**Calculated mean nearest-neighbour distance and minimum direct gap for crystals of two elements**

Calculations with MS2 in GPAW gave the mean nearest-neighbour distance and minimum direct gap for 12 crystals of two elements, which are tabulated below. The mean atomic mass in the table was obtained directly from the formula and not from the calculations.

<table>
<tr><th>crystal</th><th>structure</th><th>mean nearest-neighbour distance (Å)</th><th>minimum direct gap (eV)</th><th>mean atomic mass (u)</th></tr>
<tr><td>GaP</td><td>R-3m</td><td>2.2970</td><td>1.599</td><td>50.3</td></tr>
<tr><td>SiC</td><td>zinc blende</td><td>1.8896</td><td>4.878</td><td>20.0</td></tr>
<tr><td>BN</td><td>rock salt</td><td>1.7397</td><td>6.365</td><td>12.4</td></tr>
<tr><td>SiGe</td><td>Pmna</td><td>2.3812</td><td>0.893</td><td>50.4</td></tr>
<tr><td>MgH2</td><td>rutile</td><td>1.9231</td><td>5.206</td><td>8.8</td></tr>
<tr><td>CsCl</td><td>rock salt</td><td>3.4978</td><td>5.560</td><td>84.2</td></tr>
<tr><td>GeO2</td><td>P3_221</td><td>1.7664</td><td>3.689</td><td>34.9</td></tr>
<tr><td>YN</td><td>rock salt</td><td>2.4398</td><td>0.810</td><td>51.5</td></tr>
<tr><td>ScN</td><td>rock salt</td><td>2.2477</td><td>1.240</td><td>29.5</td></tr>
<tr><td>ScN</td><td>WC type</td><td>2.2742</td><td>0.167</td><td>29.5</td></tr>
<tr><td>SiGe</td><td>zinc blende</td><td>2.4046</td><td>2.524</td><td>50.4</td></tr>
<tr><td>ZrO2</td><td>fluorite</td><td>2.1968</td><td>4.157</td><td>41.1</td></tr>
</table>

- The mean atomic mass tended to rise with the mean nearest-neighbour distance.
- One deviation concerned MgH2 and GeO2. Although MgH2 had the larger mean nearest-neighbour distance, with 1.9231 Å against 1.7664 Å, its mean atomic mass (8.8 u) was lower than that of GeO2 (34.9 u).
- A further exception was found for ScN (WC type) and ZrO2: ScN (WC type) had the larger mean nearest-neighbour distance (2.2742 Å against 2.1968 Å), yet its mean atomic mass of 29.5 u was lower than the 41.1 u of ZrO2.
- The mean nearest-neighbour distance ranged from 1.7397 Å for BN to 3.4978 Å for CsCl.